# Table of change in volume per atom and distance to the site's neighbours: point defects in crystals that contain gallium

Below are the change in volume per atom and distance to the site's neighbours of 19 point defects in crystals that contain gallium, as calculated using SevenNet-l3i5 in SevenNet.

| crystal | crystal structure | defect | change in volume (%) | mean distance to neighbours (Å) |
|---|---|---|---|---|
| AlGaIn2O6 | P-6m2 | Zn-doped, cell of 30 atoms | -0.96 | 2.1688 |
| Ga2InN3 | P6_3mc | 5.56% C | 0.33 | 1.9893 |
| AlGaSbAs | Pmm2 | Ge-doped, −3% biaxial strain in the (001) plane, cell of 32 atoms | -0.78 | 2.4703 |
| Ga2CuAsS2 | I-4m2 | Zn-doped, cell of 30 atoms | -0.53 | 2.4134 |
| GaAlN2 | P3m1 | Cd-doped, cell of 32 atoms | 3.31 | 2.1751 |
| AlGa2As3 | I-4m2 | Zn-doped, cell of 30 atoms | -0.22 | 2.4891 |
| GaCuO2 | P6_3/mmc | 25% Zn | 1.13 | 2.0697 |
| Nb2GaC | P6_3/mmc | Hf-doped, cell of 32 atoms | 0.66 | 2.2425 |
| AlGa5N6 | R3 | P-doped, cell of 48 atoms | 2.33 | 2.1974 |
| GaInAsP | Cm | S-doped, cell of 32 atoms | 0.41 | 2.6036 |
| Ga3Sb2P | Imm2 | 11.1% Te | 1.59 | 2.7322 |
| Cr4AlGaC2 | P-6m2 | Cd-doped, cell of 32 atoms | 1.42 | 2.8110 |
| Al2Ga3As5 | R3m | Si-doped, cell of 30 atoms | -0.41 | 2.4236 |
| LiGaO2 | R-3m | N-doped, cell of 28 atoms | 0.68 | 2.1379 |
| GaIn3Sb2As2 | Pm | 25% Sn | 0.47 | 2.9451 |
| AlGa2As2P | Imm2 | 25% Pb, −1% biaxial strain in the (010) plane | 4.33 | 2.6645 |
| GaIn3N4 | P3m1 | S-doped, cell of 32 atoms | 3.21 | 2.4567 |
| AlGaInP3 | P3m1 | Mg-doped, +1% biaxial strain in the (0001) plane, cell of 24 atoms | -0.43 | 2.4764 |
| AlGa4Sb5 | Imm2 | 12.5% Ge | 1.11 | 2.7195 |

The distance to the site's neighbours and the change in volume per atom do not appear to be related in any consistent way here.